The calculations cover 8 point defects in crystals that contain gallium. They were run with LDA in GPAW. The table collects the resulting maximum gap near the Fermi level and distance to the site's neighbours.

| crystal | crystal structure | defect | max. gap near the Fermi level (eV) | mean distance to neighbours (Å) |
|---|---|---|---|---|
| AlGa2InAs4 | Cm | Sn-doped, cell of 32 atoms | 0.30 | 2.6083 |
| Al2GaAsP2 | I-4m2 | 25% Pb | 0.45 | 2.6864 |
| Ga4Se3S | P3m1 | 6.25% Si | 0.63 | 2.3710 |
| AgGaS2 | I-42d | 25% In | 0.65 | 2.4392 |
| GaP | I-4m2 | 25% Sn, +2.4% biaxial strain in the (001) plane | 0.91 | 2.5745 |
| GaInS2 | – | 25% Ge, sheet | 0.98 | 2.4854 |
| GaN | zinc blende | C-doped, cell of 32 atoms | 1.72 | 1.9620 |
| Ga6SeS5 | – | Zn-doped, sheet, cell of 36 atoms | 1.77 | 2.3182 |

The largest distance to the site's neighbours in the table is that of Al2GaAsP2 with 25% Pb. The smallest is that of C-doped GaN. Crystals with a larger distance to the site's neighbours mostly have a smaller maximum gap near the Fermi level. This is a tendency, not a strict rule. GaP with 25% Sn and Ga4Se3S with 6.25% Si do not fit the tendency. GaP with 25% Sn has a larger distance to the site's neighbours (2.5745 Å, against 2.3710 Å for Ga4Se3S with 6.25% Si). Its maximum gap near the Fermi level is larger all the same (0.91 eV, against 0.63 eV).